Below are the outward shift of the neighbours, defect formation energy and maximum shift of a host atom of 7 point defects in crystals that contain arsenic. They were calculated with PBEsol. The program was VASP 6.6.1.

| crystal | crystal structure | defect | mean outward shift of neighbours (Å) | defect formation energy (eV) | max. shift of a host atom (Å) |
|---|---|---|---|---|---|
| Al2Ga2AsP3 | Pm | Al-on-Ga antisite (site 4 of 4), cell of 32 atoms | 0.0 | -0.27 | 0.0 |
| Ni4As3Se5 | R3 | As-on-Se antisite (site 3 of 3), cell of 24 atoms | 0.0 | -0.18 | 0.0 |
| KSnAs | P6_3mc | K vacancy, cell of 23 atoms | 0.0 | 1.67 | 0.1 |
| Al2AsP | R3m | Al-on-As antisite, +1.2% biaxial strain in the (0001) plane, cell of 28 atoms | 0.1 | 3.97 | 0.1 |
| Be2Si2As3P | Pm | As vacancy (site 2 of 3), cell of 31 atoms | 0.0 | 2.33 | 0.4 |
| Al2AsPO8 | I-4 | O vacancy (site 4 of 4), cell of 23 atoms | -0.2 | 3.12 | 0.6 |
| Al4BiAs3 | P3m1 | As vacancy (site 1 of 3), cell of 31 atoms | -0.4 | 3.41 | 0.9 |

As a rule, a larger maximum shift of a host atom goes with a higher defect formation energy in this table. The O vacancy in Al2AsPO8 and the Al-on-As antisite in Al2AsP form an exception. The O vacancy in Al2AsPO8 has the larger maximum shift of a host atom of the two, with 0.6 Å against 0.1 Å. Its defect formation energy, however, is lower, with 3.12 eV against 3.97 eV.